**Calculated change in volume per atom, distance to the site's neighbours and density of states near the Fermi level for point defects in crystals that contain molybdenum**

Below are change in volume per atom, distance to the site's neighbours and density of states near the Fermi level for 7 point defects in crystals that contain molybdenum. All values come from r2SCAN calculations run in the unnamed code.

| crystal | crystal structure | defect | change in volume (%) | mean distance to neighbours (Å) | DOS within 0.4 eV of the Fermi level (states/eV per atom) |
|---|---|---|---|---|---|
| PtMo3 | Pm-3n | V-doped, cell of 32 atoms | -0.4 | 2.88 | 0.970 |
| AlMoB | Cmcm | 5.56% W | 0.0 | 2.35 | 0.203 |
| Co3Mo | P6_3/mmc | Mn-doped, cell of 24 atoms | -0.7 | 2.53 | 0.893 |
| Zr2Mo2SiC3 | P6_3mc | 16.7% Al | 0.5 | 2.82 | 0.341 |
| MoP2 | Cmc2_1 | 12.5% Ag | 2.5 | 2.62 | 0.264 |
| MgMnMo2N4 | P-3m1 | 25% C | -1.3 | 2.13 | 0.164 |
| WMo5 | P2/m | 25% Ta | 0.3 | 2.75 | 0.516 |

Density of states near the Fermi level and distance to the site's neighbours mostly change together, with higher densities of states near the Fermi level going along with larger distances to the site's neighbours. Mn-doped Co3Mo and Zr2Mo2SiC3 with 16.7% Al go against this. Mn-doped Co3Mo has the higher density of states near the Fermi level (0.893 states/eV per atom against 0.341 states/eV per atom), yet its distance to the site's neighbours, 2.53 Å, is smaller than that of Zr2Mo2SiC3 with 16.7% Al, 2.82 Å. The distance to the site's neighbours ranges from 2.13 Å for MgMnMo2N4 with 25% C to 2.88 Å for V-doped PtMo3.